For 12 films that contain lutetium, the band gap and surface energy were computed at the PBE level with Quantum ESPRESSO. The table gives the results.

```
crystal        crystal structure    film  band gap (eV)  surface energy (J/m²)
LuInO3(100)                 C2/m  11.7 Å           2.10                    1.0
LuYO3(11-20)                P3m1   5.4 Å           2.28                    1.5
LuScO3(001)                 C2/m  11.7 Å           3.96                    0.9
LuF3(10-10)                P-3m1  13.4 Å           7.01                    0.3
LuTiClO3(100)               C2/m   4.8 Å           2.56                    0.7
LuScP2(110)               P4/mmm   5.4 Å           0.00                    0.7
Lu2Si2O7(110)               C2/m  10.6 Å           4.22                    1.0
LuBi(001)              rock salt  12.5 Å           0.00                    0.5
Li2LuMg(110)             Heusler  12.5 Å           0.00                    0.7
LuN(001)               rock salt   4.7 Å           0.77                    1.1
LuPtBi(110)         half-Heusler   4.7 Å           0.00                    0.9
Lu2Sc3N5(010)               Immm   6.9 Å           0.26                    1.2
```

In these data, the band gap does not follow the surface energy in any clear way. No crystal in the table exceeds the surface energy of LuYO3(11-20), and none falls below that of LuF3(10-10).